### Table of elastic constant C44, elastic constant C13 and minimum optical phonon frequency for crystals of three elements

The table lists 11 crystals of three elements. For each one it gives the elastic constant C44, elastic constant C13 and minimum optical phonon frequency. All values were calculated with GFN1-xTB in tblite 0.8.0.

| crystal | C44 (GPa) | C13 (GPa) | min. optical phonon at Γ (cm⁻¹) |
|---|---|---|---|
| LiHgC12 (P6/mmm) | 1.1 | 2 | 11.79 |
| LiW6Se8 (R-3) | 33.6 | 45 | -83.82 |
| GeSnC14 (P-4m2) | 264.5 | 249 | 189.36 |
| TiGe3C4 (P3m1) | 57.9 | 86 | 85.98 |
| In6AsP5 (R3) | 18.7 | 42 | 40.95 |
| Ga5As4P (I-4m2) | 37.2 | 44 | 51.51 |
| Al2AsP (I-42d) | 45.8 | 55 | 82.31 |
| LiCdC12 (P6/mmm) | 1.9 | 2 | 18.34 |
| LiZnC12 (P6/mmm) | 2.5 | 4 | 25.50 |
| Al4AsP3 (P-4m2) | 45.7 | 54 | 74.77 |
| NaCdC12 (P6/mmm) | 2.0 | 4 | 18.37 |

As a rule, a higher elastic constant C13 comes with a higher elastic constant C44. There may be exceptions. Compare LiW6Se8 (elastic constant C13 45 GPa, elastic constant C44 33.6 GPa) with Ga5As4P (elastic constant C13 44 GPa, elastic constant C44 37.2 GPa). LiW6Se8 has the higher elastic constant C13, yet the lower elastic constant C44. Take the 4 crystals that contain lithium. On average, their elastic constant C13 is 13 GPa. The other crystals average 76 GPa. Negative entries in the phonon table are imaginary frequencies. If one appears, the structure is not stable as given.